Calculated defect formation energy and outward shift of the neighbours for point defects in crystals that contain titanium

The table lists the defect formation energy and outward shift of the neighbours of 13 point defects in crystals that contain titanium. We calculate all values with r2SCAN in the unnamed plane-wave code.

```
crystal     crystal structure                                                                  defect  defect formation energy (eV)  mean outward shift of neighbours (Å)
TiNbSi4                  Amm2                                            Ti vacancy, cell of 29 atoms                         2.182                                  -0.1
ZrTiSi4                  F222                                     Ti-on-Zr antisite, cell of 36 atoms                        -0.071                                  -0.1
Ti2IrMoSi4                 Pm                                     Ir-on-Mo antisite, cell of 32 atoms                        -0.514                                  -0.1
Ti6SiGe2                P-62m                                            Ge vacancy, cell of 53 atoms                         3.852                                   0.0
TiCuW                    P3m1                                      Cu-on-W antisite, cell of 27 atoms                        -0.465                                   0.0
Ti4As3                  I-43d                                     As-on-Ti antisite, cell of 28 atoms                         0.947                                   0.0
ZrHfTi2N4                Pmmm                                            Hf vacancy, cell of 31 atoms                         3.451                                   0.0
Ti                        fcc                                            Ti vacancy, cell of 35 atoms                         2.276                                   0.0
Ba2TiNbO6              P4/mmm                                            Ba vacancy, cell of 29 atoms                         4.112                                   0.1
Ti2Pt2SiGe                R3m                                            Si vacancy, cell of 23 atoms                         4.191                                   0.1
Ti2CN                    R-3m                                            Ti vacancy, cell of 27 atoms                         5.761                                   0.1
Sr2TiO4                  Immm  Sr vacancy, −0.75% biaxial strain in the (100) plane, cell of 34 atoms                         8.987                                   0.1
NaTi2BiO6                  R3                       Bi-on-Ti antisite (6-fold site), cell of 40 atoms                         8.220                                   0.2
```

At 8.987 eV, the defect formation energy of the Sr vacancy in Sr2TiO4 is the highest defect formation energy in the table. The lowest defect formation energy belongs to the Ir-on-Mo antisite in Ti2IrMoSi4, with -0.514 eV. The outward shift of the neighbours and the defect formation energy mostly rise together: a larger outward shift of the neighbours usually comes with a higher defect formation energy. The trend breaks for the Cu-on-W antisite in TiCuW and the Ti vacancy in TiNbSi4. Although the outward shift of the neighbours of the Cu-on-W antisite in TiCuW is larger (0.0 Å, compared with -0.1 Å for the Ti vacancy in TiNbSi4), the defect formation energy of the Cu-on-W antisite in TiCuW is lower (-0.465 eV, compared with 2.182 eV). These energies describe neutral defects, with atoms exchanged with the pure elements.